Outward shift of the neighbours, maximum shift of a host atom and defect formation energy of silicon vacancies from calculation

Below are 8 silicon vacancies. Their outward shift of the neighbours, maximum shift of a host atom and defect formation energy come from PET-OMAD-S calculations carried out in UPET.

| crystal | crystal structure | defect | mean outward shift of neighbours (Å) | max. shift of a host atom (Å) | defect formation energy (eV) |
|---|---|---|---|---|---|
| SiPb2Se4 | P2_1/c | Si vacancy, cell of 27 atoms | 0.148 | 2.864 | 2.9 |
| SiGe7 | R3 | Si vacancy, cell of 31 atoms | -0.369 | 1.087 | 0.9 |
| Si5Sn2C | Cmm2 | Si vacancy (site 2 of 3), cell of 31 atoms | -0.354 | 0.599 | 0.9 |
| Si2GeSnC2 | P3m1 | Si vacancy (next to 4 Ge), cell of 35 atoms | -0.407 | 0.448 | -0.4 |
| SiC | R3m | Si vacancy (site 2 of 5), cell of 39 atoms | 0.173 | 0.225 | 7.0 |
| Hf2TiWSi8 | C222 | Si vacancy (next to 3 Hf, 9 Si, 1 Ti and 1 W), cell of 23 atoms | -0.022 | 0.129 | 2.1 |
| WMoSi4 | Cmmm | Si vacancy (next to 2 Mo, 5 Si and 3 W), cell of 35 atoms | -0.005 | 0.129 | 2.2 |
| Pd4SiGe | P-6 | Si vacancy (site 1 of 2), cell of 35 atoms | 0.000 | 0.129 | 2.8 |

Of all entries, the Si vacancy in SiC has the largest outward shift of the neighbours (0.173 Å) and the Si vacancy in Si2GeSnC2 has the smallest (-0.407 Å). Comparing any two crystals, the one with the higher defect formation energy usually has the larger outward shift of the neighbours too. Of the crystals listed, 3 contain germanium. Their mean outward shift of the neighbours is -0.259 Å, compared with -0.012 Å for the others.